For 11 films that contain zinc, the surface energy and mean nearest-neighbour distance were calculated with PET-OMAD-S+D3(BJ) using UPET 0.3.1, and the results are given below.

| crystal | crystal structure | film | surface energy (J/m²) | mean nearest-neighbour distance (Å) |
|---|---|---|---|---|
| ZnSiN2(11-20) | R3m | 4.6 Å | 1.90 | 1.7390 |
| Zn3Se2S(100) | Cmc2_1 | 5.9 Å | 0.66 | 2.3309 |
| ZnCdHgS3(010) | Imm2 | 5.9 Å | 0.65 | 2.3826 |
| Zn3Hg2Te5(100) | I-4m2 | 4.4 Å | 0.44 | 2.6110 |
| ZnCd3HgTe5(010) | Cm | 9.1 Å | 0.46 | 2.6862 |
| MgZnO2(11-20) | R-3m | 6.1 Å | 2.36 | 2.0000 |
| ZnCdTeSe(11-20) | P3m1 | 8.5 Å | 0.38 | 2.5055 |
| ZnCd3Se4(010) | Cm | 6.3 Å | 0.55 | 2.4937 |
| ZnBeCdSe3(11-20) | P3m1 | 7.9 Å | 0.54 | 2.3180 |
| MgZnSeS(11-20) | R3m | 8.1 Å | 0.64 | 2.3411 |
| Mg3Zn2HgO6(100) | C2 | 14.7 Å | 1.46 | 1.9552 |

The mean nearest-neighbour distance and the surface energy tend to move in opposite directions: a larger mean nearest-neighbour distance usually goes with a lower surface energy. ZnCdHgS3(010) departs from this pattern relative to ZnBeCdSe3(11-20). Its mean nearest-neighbour distance is larger, 2.3826 Å against 2.3180 Å, while its surface energy is higher, 0.65 J/m² against 0.54 J/m². The mean surface energy is 1.49 J/m² for the 3 crystals that contain magnesium and 0.70 J/m² for the others.